### Calculated values of bulk modulus, Poisson's ratio, shear modulus and formation energy across crystals that contain aluminium

This table summarises the bulk modulus, Poisson's ratio, shear modulus and formation energy of 10 crystals that contain aluminium. Each value comes from a PET-OMat-S calculation run in UPET 0.3.1.

\begin{tabular}{lrrrrr}
\hline
crystal & structure & bulk modulus (GPa) & Poisson's ratio & shear modulus (GPa) & formation energy (eV/atom) \\
\hline
AlGa2InSb4 & Amm2 & 43 & 0.263 & 24 & -0.1202 \\
AlCoAgIr & F-43m & 165 & 0.421 & 28 & -0.0032 \\
AlGaIn2SbAs3 & Pmm2 & 51 & 0.265 & 28 & -0.2502 \\
AlGa5As6 & Cm & 61 & 0.235 & 39 & -0.3560 \\
Al3GaB2As4P2 & Cm & 86 & 0.254 & 50 & -0.2063 \\
AlGa2AsN2 & P3m1 & 106 & 0.273 & 57 & -0.2861 \\
Al6Ni4CuPt & Pm & 154 & 0.329 & 60 & -0.6350 \\
TaAlRu2 & P4/mmm & 219 & 0.283 & 111 & -0.6530 \\
Al2Ga3BN6 & P3m1 & 195 & 0.231 & 128 & -0.8099 \\
Al4InN5 & Immm & 220 & 0.223 & 150 & -0.8402 \\
\hline
\end{tabular}

In terms of bulk modulus, the extremes are Al4InN5 (220 GPa) and AlGa2InSb4 (43 GPa). Sorting the table by shear modulus shows the bulk modulus generally increasing as well, with some exceptions. The tendency does not hold for Al3GaB2As4P2 and AlCoAgIr. The shear modulus is 50 GPa for Al3GaB2As4P2 and 28 GPa for AlCoAgIr, while the bulk modulus is 86 GPa and 165 GPa respectively, so the bulk modulus of Al3GaB2As4P2 is lower. Averaged over the 6 crystals that contain gallium, the bulk modulus is 90 GPa. The remaining crystals average 190 GPa.